### Surface energy, mean nearest-neighbour distance and work function for films with (101) faces that contain silicon

The table lists the surface energy, mean nearest-neighbour distance and work function of 6 films with (101) faces that contain silicon. All values were calculated with PBE in GPAW.

```
crystal        crystal structure    film  surface energy (J/m²)  mean nearest-neighbour distance (Å)  work function (eV)
CoNiSi4(101)              P4/mmm   9.3 Å                  1.254                                 2.31               5.020
NbNiSi(101)             P4_2/mmc  13.2 Å                  1.548                                 2.37               3.468
PdSi(101)                 P4/nmm  11.3 Å                  1.315                                 2.45               4.684
LaMn2Si2(101)             I4/mmm   3.8 Å                  1.723                                 2.50               4.628
LaRu2Si2(101)             I4/mmm   7.8 Å                  1.960                                 2.52               4.526
Ta2Si(101)                I4/mcm   9.8 Å                  2.586                                 2.59               3.979
```

In most cases, where the mean nearest-neighbour distance is larger, the surface energy is higher. Compare PdSi(101) and NbNiSi(101). PdSi(101) has the larger mean nearest-neighbour distance, 2.45 Å against 2.37 Å. Its surface energy, 1.315 J/m², is still lower than the 1.548 J/m² of NbNiSi(101). The surface energy is highest for Ta2Si(101) and lowest for CoNiSi4(101). The two values are 2.586 J/m² and 1.254 J/m².